Calculated work function and density of states near the Fermi level for sheets that contain sulfur

The work function and density of states near the Fermi level in the following table were computed in SIESTA with LDA, for 9 sheets that contain sulfur. The structures used here come from an earlier relaxation with r2SCAN+D3(BJ), not with the method used for these values.

| crystal | form | work function (eV) | DOS within 0.2 eV of the Fermi level (states/eV per atom) |
|---|---|---|---|
| ReMoS4 | 2 layers | 4.522 | 0.597 |
| HfTaTe2S2 | 3 layers | 4.936 | 0.504 |
| HfTaSe2S2 | single layer | 5.349 | 0.373 |
| ZrHfTaS6 | 2 layers | 5.513 | 0.338 |
| Nb2PdSe2S4 | single layer | 5.573 | 0.177 |
| NbSnSeS3 | single layer | 5.656 | 0.211 |
| NbW2S6 | 2 layers | 6.009 | 0.332 |
| NbMoS4 | 2 layers | 6.229 | 0.530 |
| TaS2 | 3 layers | 6.306 | 0.794 |

The work function ranges from 4.522 eV for ReMoS4 to 6.306 eV for TaS2. The density of states near the Fermi level does not follow the work function in any obvious pattern here.